Calculated density of states near the Fermi level, distance to the site's neighbours and change in volume per atom for a set of point defects in crystals that contain niobium

The table lists the density of states near the Fermi level, distance to the site's neighbours and change in volume per atom of 16 point defects in crystals that contain niobium, calculated at the PBE level with Quantum ESPRESSO.

```
crystal     crystal structure                                             defect  DOS within 0.4 eV of the Fermi level (states/eV per atom)  mean distance to neighbours (Å)  change in volume (%)
Nb                        bcc                         Sc-doped, cell of 32 atoms                                                       1.41                            2.929                 0.593
NbMo2                    Fmmm                                             25% Ta                                                       0.61                            2.793                 0.137
NbVCN                     R3m                         Cl-doped, cell of 28 atoms                                                       0.58                            2.507                 3.934
TiNbSiGe                 Pmmm                                           12.5% Ta                                                       0.52                            2.859                -0.005
Ti2NbCN2                 P3m1                         Se-doped, cell of 24 atoms                                                       0.44                            2.461                 5.870
NbN                 NiAs type                                              25% P                                                       0.40                            2.534                11.601
TiTaNbN3                P-6m2                                             25% Bi                                                       0.40                            2.819                 7.846
TaNbCN                   P3m1  11.1% O, −0.5% biaxial strain in the (0001) plane                                                       0.38                            2.288                 0.383
NbO                     Pm-3m                                           16.7% Sb                                                       0.38                            2.526                 8.574
Ta4NbC5                I4/mmm                                              20% N                                                       0.34                            2.244                -0.711
Ta3NbC4                 Pm-3m                         Hf-doped, cell of 32 atoms                                                       0.33                            2.257                 0.633
Ti2Ta2NbC5               C2/m                                              10% B                                                       0.31                            2.239                 0.887
NbSi5Ge3C3               P3m1                                            16.7% N                                                       0.31                            2.007                 0.963
TaNb4CN4                P-6m2                          S-doped, cell of 40 atoms                                                       0.25                            2.361                 2.166
ZrTa2Nb3N6               Amm2                                            16.7% O                                                       0.23                            2.282                 0.831
Nb2WCN2                  P3m1                         Se-doped, cell of 24 atoms                                                       0.20                            2.396                 4.865
```

In general, the density of states near the Fermi level is higher where the distance to the site's neighbours is larger, although the relation is not strict. One departure from the trend concerns Se-doped Nb2WCN2 and Ta4NbC5 with 20% N: the distance to the site's neighbours of Se-doped Nb2WCN2 is larger (2.396 Å versus 2.244 Å), yet its density of states near the Fermi level (0.20 states/eV per atom) is lower than that of Ta4NbC5 with 20% N (0.34 states/eV per atom). Of all entries, Sc-doped Nb shows the largest distance to the site's neighbours, 2.929 Å, whereas the distance to the site's neighbours of NbSi5Ge3C3 with 16.7% N, 2.007 Å, is the smallest.